Calculated mean nearest-neighbour distance, formation energy and density for crystals of space group Pm-3 that contain silicon

The table lists 6 crystals of space group Pm-3 that contain silicon together with their mean nearest-neighbour distance, formation energy and density. All values were calculated with SevenNet-l3i5 in SevenNet.

| crystal | mean nearest-neighbour distance (Å) | formation energy (eV/atom) | density (g/cm³) |
|---|---|---|---|
| Ta6AlSi | 2.654 | -0.1993 | 13.8 |
| Mn6AlSi | 2.300 | -0.3114 | 7.0 |
| AlMo6Si | 2.533 | -0.3230 | 8.7 |
| AlW6Si | 2.554 | -0.0137 | 15.3 |
| Cr6AlSi | 2.312 | -0.2972 | 6.4 |
| V6NiSi | 2.393 | -0.3167 | 6.4 |

Sorting the rows by density reveals a pattern. Crystals whose density is higher tend to have a mean nearest-neighbour distance that is larger, though not in every case. The tendency does not hold everywhere. Take Mn6AlSi and V6NiSi. The density of Mn6AlSi is 7.0 g/cm³ and that of V6NiSi is 6.4 g/cm³, so Mn6AlSi has the higher density. Even so, the mean nearest-neighbour distance of Mn6AlSi is smaller than that of V6NiSi, 2.300 Å compared with 2.393 Å. The largest mean nearest-neighbour distance in this set belongs to Ta6AlSi, and the smallest mean nearest-neighbour distance belongs to Mn6AlSi. Their values are 2.654 Å and 2.300 Å.